### Calculated shear modulus, formation energy, volume per atom and bulk modulus of crystals that contain lithium

Below are shear modulus, formation energy, volume per atom and bulk modulus of 14 crystals that contain lithium, all computed with SevenNet-l3i5 using SevenNet.

```
crystal               shear modulus (GPa)  formation energy (eV/atom)  volume per atom (Å³)  bulk modulus (GPa)
LiTaO3 (P4/mbm)                      97.0                       −2.62                 11.65               147.6
Li2Al3CuO6 (C2/m)                    46.9                       −2.39                  9.20                87.5
Li4Fe3MoP4 (Amm2)                    33.2                       −0.63                 14.18                73.2
Li2NbPO6 (R3)                        38.0                       −2.19                 10.00                84.0
LiTi2O3 (P-3m1)                      47.9                       −2.56                  9.49               134.1
LiNbSO (Imm2)                        19.5                       −1.60                 16.09                51.9
NaLi4F5 (I4/mmm)                     35.9                       −2.89                  9.65                55.2
LiTaGeO5 (Pnma)                      48.7                       −2.32                 12.62               102.1
LiAgBi2O6 (R3)                       10.8                       −0.89                 14.14                65.0
CaLiAlCu (F-43m)                     17.0                       −0.08                 18.11                48.7
LiZnCu2 (P4/mmm)                     30.3                       −0.12                 12.76                86.2
NaLiS (half-Heusler)                 11.7                       −1.15                 19.86                32.2
LiDy4MnCd2 (R-3m)                    11.9                       −0.08                 25.51                45.7
Li3VTe3S (R3m)                        2.8                       −0.76                 29.85                11.7
```

Where the volume per atom is larger, the formation energy is usually higher too. One case against the tendency is NaLiS versus LiZnCu2: volume per atom 19.86 Å³ against 12.76 Å³, but formation energy −1.15 eV/atom against −0.12 eV/atom, so the formation energy of NaLiS is lower.

Li3VTe3S is another exception: its volume per atom is larger than that of CaLiAlCu (29.85 Å³ against 18.11 Å³), yet its formation energy is lower (−0.76 eV/atom against −0.08 eV/atom). The 7 crystals that contain oxygen have a mean formation energy of −2.08 eV/atom, the others one of −0.82 eV/atom. With almost equal volumes per atom of 12.62 Å³ and 12.76 Å³, LiTaGeO5 and LiZnCu2 still differ clearly in formation energy: −2.32 eV/atom against −0.12 eV/atom.